In the table that follows, each of 10 crystals that contain tantalum is listed with its mean nearest-neighbour distance and formation energy, as calculated in VASP with PBE.

| crystal | mean nearest-neighbour distance (Å) | formation energy (eV/atom) |
|---|---|---|
| TaNb3Bi4 (Pmm2) | 2.8879 | 0.3650 |
| Ta2W2CN3 (P3m1) | 2.1819 | -0.4393 |
| TaNbVN3 (P-6) | 2.0640 | -1.0848 |
| HfTaW (Imma) | 2.8637 | -0.0748 |
| CsK3Ta2Cl12 (P-4m2) | 2.6781 | -1.6346 |
| Ta5P6 (P6_3/mcm) | 2.5080 | -0.5618 |
| Sc2TaNbO8 (Cm) | 1.9573 | -3.0381 |
| Ta2SiGe3 (Amm2) | 2.7515 | -0.2139 |
| Ti2TaCo3Ge3 (Amm2) | 2.4678 | -0.5139 |
| Ta2WMoSi8 (C222) | 2.5328 | -0.3541 |

As a rule, though not without exceptions, a larger mean nearest-neighbour distance goes together with a higher formation energy in this table. CsK3Ta2Cl12 and Ta2W2CN3 go against this tendency. CsK3Ta2Cl12 has the larger mean nearest-neighbour distance (2.6781 Å against 2.1819 Å), yet its formation energy is lower: -1.6346 eV/atom against -0.4393 eV/atom. The formation energy is highest for TaNb3Bi4, at 0.3650 eV/atom, and lowest for Sc2TaNbO8, at -3.0381 eV/atom. Calculations of this kind do not show whether all of these crystals can actually be made, and some of them exist only on paper.